The table below lists the shear modulus, elastic constant C13 and bulk modulus of 20 crystals of space group I4/mmm that contain copper, all calculated with EAM in LAMMPS 22 Jul 2025.

```
crystal   shear modulus (GPa)  C13 (GPa)  bulk modulus (GPa)
CuPt8                      72      246.4              280.06
Cu3Au5                     44      201.8              212.78
CuPd3                      49      161.4              178.95
NiCu2Pt                    59      155.8              180.56
Co2NiCu                    69      143.4              168.22
Cu3Pt2                     52      136.8              152.10
Ni3Cu4                     62      133.8              155.33
Cu2AgPt                    45      131.0              142.16
Co2Cu                      62      130.7              153.89
AlCu8                      51      128.6              144.18
Cu2AgAu                    29      122.7              126.20
CoCu8                      51      116.8              134.20
CoCu2Ag                    28      115.1              122.75
Co4Cu3Ag                   45      113.9              130.45
Fe5Cu3                     32      111.6              119.84
Cu8Pt                      56      110.4              129.76
CoCu3                      56      108.9              128.25
Cu4Ag5                     35      105.3              118.13
CuAg3                      36      103.6              117.72
Cu2Pb                      22       73.4               84.40
```

CuPt8 has the highest elastic constant C13 in the table, at 246.4 GPa, and Cu2Pb has the lowest elastic constant C13, at 73.4 GPa. The bulk modulus and the elastic constant C13 broadly move together here. Where the bulk modulus is higher, the elastic constant C13 is mostly higher too. The tendency does not hold for Co4Cu3Ag and Cu2AgAu. The bulk modulus of Co4Cu3Ag is higher, 130.45 GPa compared with 126.20 GPa, but its elastic constant C13, 113.9 GPa, is lower than that of Cu2AgAu, 122.7 GPa.